## The minimum direct gap and effective hole mass of crystals that contain titanium from calculation

The minimum direct gap and effective hole mass reported here for 16 crystals that contain titanium are calculated values. I obtained them with r2SCAN, as implemented in VASP 6.6.1, and list them in the table. I took the crystal structures from earlier relaxations performed with PBEsol.

| crystal | structure | minimum direct gap (eV) | hole mass (mₑ) |
|---|---|---|---|
| Li4Ti2SiPbO10 | P-4m2 | 2.5 | 1.6 |
| Y2TiSnO6 | R32 | 1.1 | 2.4 |
| Ba2SrTi3O9 | P4mm | 2.6 | 1.3 |
| SrHfTiPbO6 | Pmm2 | 3.4 | 0.6 |
| BaSrTiPbO6 | F-43m | 2.2 | 1.2 |
| ZrHfTi2O8 | I-4 | 3.8 | 1.7 |
| TiO2 | rutile | 2.2 | 2.6 |
| TiMnO3 | R-3 | 1.8 | 2.7 |
| Zr2HfTiO8 | R-3m | 2.4 | 0.7 |
| TiRuBi2O6 | R3 | 0.9 | 1.6 |
| Cs2TiAg2S4 | P4_2/mcm | 2.1 | 0.6 |
| SrTiAl2O6 | R32 | 2.2 | 1.4 |
| BaTiAl2O6 | P4/mmm | 1.0 | 1.7 |
| BaSrTiSnO6 | F-43m | 3.6 | 1.1 |
| HfTiSn2O6 | P4/mmm | 1.4 | 0.4 |
| TiSiPb2O6 | Fm-3m | 2.1 | 0.5 |

The minimum direct gaps and effective hole masses in the table do not vary together in any evident manner. I find a mean effective hole mass of 0.8 mₑ for the 4 crystals that contain hafnium, and of 1.6 mₑ for the rest. At 2.7 mₑ, the effective hole mass of TiMnO3 is the largest in the table. The smallest effective hole mass, 0.4 mₑ, belongs to HfTiSn2O6.